Using GPAW 26.7.0 and r2SCAN, we calculated the net spin moment per atom and volume per atom for 14 crystals that contain nickel, and the table shows the results.

```
crystal          structure  net moment per atom (μB)  volume per atom (Å³)
NiPt2             fluorite                       0.7                 15.70
NiMoSi        half-Heusler                       0.6                 14.50
CoNiPt2               P3m1                       0.9                 13.45
Al3CoNiPt             Amm2                       0.3                 12.77
Fe6NiPt              P-6m2                       2.4                 12.69
Fe2NiCu4Pt            Amm2                       0.9                 12.31
Fe8Ni3Pt             P-3m1                       2.2                 12.26
Co5Ni2Si2Ge2          P3m1                       0.3                 11.73
Fe2Ni            CdI2 type                       2.1                 11.60
FeNi             CsCl type                       1.9                 11.55
FeNi3           Cu3Au type                       1.3                 10.90
MgFe4NiO8              R3m                       1.6                 10.75
ZnFe4NiO8              R3m                       1.6                 10.69
Mg3NiO4              Pm-3m                       0.0                  9.22
```

In this table, volume per atom and net spin moment per atom show no clear connection. Averaged over the 3 crystals that contain oxygen, the volume per atom is 10.22 Å³. Averaged over all the others, it is 12.68 Å³.